**Band gaps of crystals of three elements**

For 15 crystals of three elements, the table gives the band gaps that PBEsol+D3 calculations in PySCF yield. A relaxation with PBEsol precedes these calculations and supplies the structures. The calculations do not produce the mean atomic mass. It follows from the formula.

```
crystal   structure  mean atomic mass (u)  band gap (eV)
HgCdSe2         R3m                   118          0.000
Al3As2P      Cmc2_1                    44          1.732
AgSbS2         C2/c                    73          0.000
Cd3HgTe4       P3m1                   131          0.210
CsRb3Cl4      Pm-3m                    66          4.605
KZnSb         P-6m2                    75          0.496
Cd3HgSe4       P3m1                   107          0.000
Cd3HgS4        P3m1                    83          0.324
Cd2SeS         P3m1                    84          0.631
Cs3RbCl4      Pm-3m                    78          4.718
BaSeS3       P2_1/m                    62          0.705
Zn2SeS           Cm                    60          1.534
Si2CO6           C2                    18          6.523
In2AsP         P3m1                    84          0.000
B12SbP          R3m                    20          2.566
```

In most cases, a crystal with a larger band gap shows a lower mean atomic mass. Compare Cd2SeS with AgSbS2: the band gap is 0.631 eV for Cd2SeS and 0.000 eV for AgSbS2, while the mean atomic mass is 84 u and 73 u. So the crystal with the larger band gap here has the higher mean atomic mass. In the series Cd3HgS4 0.324 eV, Cd3HgSe4 0.000 eV, Cd3HgTe4 0.210 eV, only one element changes, moving down its group, but the band gap neither rises nor falls throughout. The 5 crystals that contain cadmium have a mean band gap of 0.233 eV, the others a mean of 2.288 eV.